For 9 crystals that contain indium, the volume per atom, density and shear modulus were calculated with PET-MAD-S 1.6, using UPET 0.3.1. The values are collected below.

```
crystal	structure	volume per atom (Å³)	density (g/cm³)	shear modulus (GPa)
Ga3In3B2N8	Cm	11.809	6.0	69.4
Ga5In3Sb8	P3m1	31.197	5.5	25.8
GaInCu2Se4	I-42m	23.159	5.6	24.4
AlGaIn8As10	Pm	27.287	5.4	26.7
LiInW2O6	Fm-3m	12.100	8.0	99.7
NaInGeF6	F-43m	15.796	3.8	13.5
BeInN	Cmce	13.689	5.6	43.6
In2H2Cl3F	Fmmm	21.882	3.4	22.8
Al2GaInSbAs3	P2_1	25.681	4.7	32.7
```

Of the crystals in the table, LiInW2O6 has the highest shear modulus, 99.7 GPa, and NaInGeF6 the lowest, 13.5 GPa. Sorting by density roughly sorts by shear modulus as well, in the same direction. Compare GaInCu2Se4 and Al2GaInSbAs3: the density is 5.6 g/cm³ for GaInCu2Se4 and 4.7 g/cm³ for Al2GaInSbAs3, while the shear modulus is 24.4 GPa and 32.7 GPa. So here the higher density goes with the lower shear modulus.